# Crystals that contain gallium, volume per atom, shear modulus and Poisson's ratio

The table gives volume per atom, shear modulus and Poisson's ratio for 9 crystals that contain gallium, calculated with SevenNet-l3i5 in SevenNet.

```
crystal,structure,volume per atom (Å³),shear modulus (GPa),Poisson's ratio
Ga2In2SbN3,P1,18.71,13.5,0.35
AlGaCdTe4,I-4,33.89,14.0,0.26
Ga2Pd3Sn2,Cm,19.40,15.7,0.41
GaInS2,P4/mmm,20.76,22.4,0.33
HfGa2Cu2SnO8,Imm2,11.95,26.6,0.42
MgGaInO4,Imma,12.04,61.5,0.31
MgScGaO4,R3m,11.60,62.9,0.32
MgGa2O4,spinel,10.79,70.4,0.31
MgZnGa4O8,F-43m,10.80,70.7,0.31
```

AlGaCdTe4 has the largest volume per atom in the table, 33.89 Å³. The smallest belongs to MgGa2O4, with 10.79 Å³. Crystals with a higher shear modulus mostly have a smaller volume per atom. GaInS2 and Ga2In2SbN3 go against this tendency. The shear modulus of GaInS2 is 22.4 GPa and that of Ga2In2SbN3 is 13.5 GPa, but the volume per atom of GaInS2, 20.76 Å³, is larger than that of Ga2In2SbN3, 18.71 Å³. Averaged over the 5 crystals that contain oxygen, the volume per atom is 11.44 Å³, against 23.19 Å³ for the rest.